This entry collects calculated values of the mean nearest-neighbour distance and surface energy for 12 films with (001) faces. All calculations were carried out in MACE at the MACE-MPA-0 level.

```
crystal       crystal structure    film  mean nearest-neighbour distance (Å)  surface energy (J/m²)
MnCoSi(001)                Pnma  13.6 Å                                 2.33                  2.225
ZrSi(001)                  Pnma  10.6 Å                                 2.56                  2.212
AlPd8(001)               I4/mmm   3.9 Å                                 2.62                  1.413
ZrN(001)              rock salt  11.4 Å                                 2.24                  1.397
Ni2SiGe(001)             P2_1/m   5.7 Å                                 2.31                  1.287
LaScO3(001)                Pnma  11.3 Å                                 2.13                  1.103
MgO(001)              rock salt   6.3 Å                                 2.12                  0.790
InN(001)              rock salt   4.7 Å                                 2.31                  0.703
LaNbO4(001)              I4_1/a  11.5 Å                                 1.98                  0.683
Ge(001)                   Pm-3m  10.8 Å                                 2.62                  0.414
PbTe(001)             rock salt  16.1 Å                                 3.17                  0.160
Hg(001)                     bcc   3.8 Å                                 3.70                  0.097
```

The surface energy ranges from 0.097 J/m² for Hg(001) to 2.225 J/m² for MnCoSi(001). No consistent relation between the surface energy and the mean nearest-neighbour distance can be seen in these data. Averaged over the 3 crystals that contain silicon, the surface energy is 1.908 J/m². For the others it is 0.751 J/m².